Listed below are the density, lattice parameter a and bulk modulus of 13 crystals of space group I-4m2 that contain arsenic. All values were obtained from GFN1-xTB calculations in tblite.

| crystal | density (g/cm³) | a (Å) | bulk modulus (GPa) |
|---|---|---|---|
| Ga2InAs3 | 5.402 | 4.1127 | 61 |
| In3As2P | 5.281 | 4.2691 | 57 |
| Ga7SbAs6 | 5.071 | 4.1253 | 56 |
| Ga2InAs2P | 4.980 | 4.0804 | 63 |
| AlGa4As4N | 4.919 | 3.9400 | 64 |
| AlGa4As5 | 4.799 | 4.0625 | 54 |
| Ga5As4P | 4.760 | 4.0649 | 58 |
| Ga3As2P | 4.598 | 4.0522 | 60 |
| Al3Ga4As6P | 4.358 | 4.0239 | 60 |
| AlGa4As3P2 | 4.301 | 4.0200 | 62 |
| Al2GaAs3 | 4.298 | 4.0011 | 63 |
| Al3As2P | 3.366 | 3.9363 | 68 |
| Al3AsP2 | 2.808 | 3.9352 | 69 |

Al3AsP2 has the highest bulk modulus of all entries, 69 GPa, while AlGa4As5 has the lowest bulk modulus, 54 GPa. The lattice parameter a tends to decrease as the bulk modulus increases: crystals whose bulk modulus is higher mostly have a smaller lattice parameter a. Ga2InAs2P and Al3Ga4As6P do not follow this trend. Ga2InAs2P has the higher bulk modulus (63 GPa against 60 GPa), but its lattice parameter a is larger (4.0804 Å against 4.0239 Å). The same deviation occurs for Ga2InAs3 relative to AlGa4As5. The higher bulk modulus belongs to Ga2InAs3 (61 GPa vs. 54 GPa), but its lattice parameter a is larger (4.1127 Å vs. 4.0625 Å).